Computed longitudinal speed of sound and density of states near the Fermi level of crystals with the cubic perovskite structure

For 13 crystals with the cubic perovskite structure we calculated the longitudinal speed of sound and density of states near the Fermi level with PBE in VASP, and the table collects the results. Unlike the other columns, the mean atomic mass is fixed by the formula alone.

\begin{tabular}{lrrr}
\hline
crystal & mean atomic mass (u) & longitudinal speed of sound (km/s) & DOS within 0.2 eV of the Fermi level (states/eV per atom) \\
\hline
CsCuCl3 & 60.56 & 3.84 & 0.4 \\
TiBiO3 & 60.97 & 5.38 & 0.5 \\
KCoF3 & 31.01 & 5.41 & 1.0 \\
CsTlI3 & 143.60 & 2.01 & 0.3 \\
BaTaO3 & 73.26 & 5.88 & 0.2 \\
AlInO3 & 37.96 & 6.85 & 0.3 \\
CsHgCl3 & 87.97 & 3.01 & 0.1 \\
SrMoO3 & 46.31 & 6.98 & 0.4 \\
CaNbO3 & 36.20 & 7.55 & 0.2 \\
YCoO3 & 39.17 & 6.59 & 0.8 \\
TaHgO3 & 85.91 & 5.17 & 0.3 \\
CsTlF3 & 78.86 & 3.24 & 0.2 \\
BaMoO3 & 56.26 & 6.57 & 0.4 \\
\hline
\end{tabular}

The longitudinal speed of sound and the mean atomic mass mostly pull in opposite directions here. Where the longitudinal speed of sound is higher, the mean atomic mass is usually lower. SrMoO3 and KCoF3 go against the trend. SrMoO3 has the higher longitudinal speed of sound of the two (6.98 km/s versus 5.41 km/s), but its mean atomic mass of 46.31 u is higher than the 31.01 u we get for KCoF3. A quick split helps here: the 4 crystals that contain caesium come to 3.02 km/s in mean longitudinal speed of sound, the others to 6.26 km/s.